Films that contain iron: computed mean nearest-neighbour distance and maximum atomic spin moment

We look at 12 films that contain iron in this table. The mean nearest-neighbour distance and maximum atomic spin moment were calculated with PBEsol, using Quantum ESPRESSO.

| crystal | crystal structure | film | mean nearest-neighbour distance (Å) | max. spin moment of an atom (μB) |
|---|---|---|---|---|
| FeCu3(110) | – | 10 Å, Fe at the surface | 2.49 | 2.898 |
| Fe2CoNi2(110) | I4mm | 5.2 Å | 2.43 | 2.942 |
| Fe3Sn(0001) | P6_3/mmc | 8.5 Å | 2.51 | 2.449 |
| FeNi(001) | – | 9 Å, Fe at the surface | 2.43 | 2.834 |
| MnFeNi2(100) | I-4m2 | 3.5 Å | 2.35 | 3.740 |
| Fe3Ni(010) | Cmmm | 5.8 Å | 2.41 | 2.807 |
| FeW3(110) | Fm-3m | 6.5 Å | 2.60 | 2.092 |
| ZnCrFeCo(110) | F-43m | 4.1 Å | 2.35 | 2.600 |
| FeCo(010) | Cmmm | 11.9 Å | 2.39 | 2.820 |
| FeCoB2(100) | Pmn2_1 | 7.5 Å | 1.92 | 1.893 |
| FeNi3(100) | I4/mmm | 5.2 Å | 2.43 | 3.019 |
| NbZn2Fe(110) | P4/mmm | 7.7 Å | 2.54 | 2.552 |

The largest maximum atomic spin moment belongs to MnFeNi2(100) (3.740 μB). The smallest maximum atomic spin moment belongs to FeCoB2(100) (1.893 μB). Sort the crystals by the maximum atomic spin moment, and the mean nearest-neighbour distance shows no clear pattern. The mean maximum atomic spin moment is 3.068 μB for the 5 crystals that contain nickel. It is 2.472 μB for all the others.